Overview of the effective hole mass, minimum direct gap and effective electron mass of crystals that contain chlorine

The following table contains calculated effective hole mass, minimum direct gap and effective electron mass for 8 crystals that contain chlorine. The calculations were done with PBEsol in Quantum ESPRESSO. The column with the mean atomic mass is determined by the formula of each crystal rather than by the calculations.

<table>
<tr><th>crystal</th><th>structure</th><th>mean atomic mass (u)</th><th>hole mass (mₑ)</th><th>minimum direct gap (eV)</th><th>electron mass (mₑ)</th></tr>
<tr><td>TlCl</td><td>rock salt</td><td>120</td><td>0.406</td><td>2.071</td><td>0.3</td></tr>
<tr><td>CoAgAsCl</td><td>R3m</td><td>69</td><td>4.322</td><td>0.630</td><td>0.5</td></tr>
<tr><td>Cs2LiInCl6</td><td>R-3m</td><td>60</td><td>1.574</td><td>3.337</td><td>0.7</td></tr>
<tr><td>Na4TlBrCl4</td><td>R-3m</td><td>52</td><td>4.153</td><td>3.838</td><td>1.0</td></tr>
<tr><td>K2TeCl6</td><td>Fm-3m</td><td>46</td><td>1.722</td><td>2.646</td><td>0.5</td></tr>
<tr><td>K5Br2Cl3</td><td>Immm</td><td>46</td><td>1.828</td><td>4.578</td><td>0.4</td></tr>
<tr><td>MgCl2</td><td>rutile</td><td>32</td><td>1.450</td><td>4.559</td><td>0.4</td></tr>
<tr><td>Na2HCl</td><td>R-3m</td><td>21</td><td>2.046</td><td>3.977</td><td>0.5</td></tr>
</table>

In this set, the minimum direct gap is largest for K5Br2Cl3 and smallest for CoAgAsCl. Crystals with a larger minimum direct gap tend to have a lower mean atomic mass, although the trend is not without exceptions. This does not hold for K5Br2Cl3 and Na2HCl. Although the minimum direct gap of K5Br2Cl3 is larger (4.578 eV compared with 3.977 eV), its mean atomic mass of 46 u is higher than the 21 u of Na2HCl.